**Films with (0001) faces: work function and density of states near the Fermi level**

Here are 8 films with (0001) faces. For each I give the work function and density of states near the Fermi level as I calculated them at the PW91 level with SIESTA 5.4.2.

| crystal | crystal structure | film | work function (eV) | DOS within 0.2 eV of the Fermi level (states/eV per atom) |
|---|---|---|---|---|
| Pd(0001) | hcp | 11.4 Å | 5.2 | 2.418 |
| CoNiRe6(0001) | – | 9 Å, Co at the surface | 4.9 | 0.987 |
| NiRe3(0001) | – | 9 Å, Ni at the surface | 5.0 | 0.655 |
| NiPtRe6(0001) | – | 9 Å, Pt at the surface | 5.1 | 0.623 |
| NiPdRe6(0001) | – | 9 Å, Pd at the surface | 5.1 | 0.600 |
| GaCu3(0001) | P6_3/mmc | 6.4 Å | 4.7 | 0.431 |
| Ag(0001) | hcp | 9.6 Å | 4.4 | 0.299 |
| Al3Ni2(0001) | P-3m1 | 14.7 Å | 4.1 | 0.260 |

I see a general trend: a higher density of states near the Fermi level usually comes with a larger work function. An exception I noticed is CoNiRe6(0001): its density of states near the Fermi level of 0.987 states/eV per atom is above the 0.600 states/eV per atom of NiPdRe6(0001), but its work function, 4.9 eV, is smaller than the 5.1 eV I get for NiPdRe6(0001).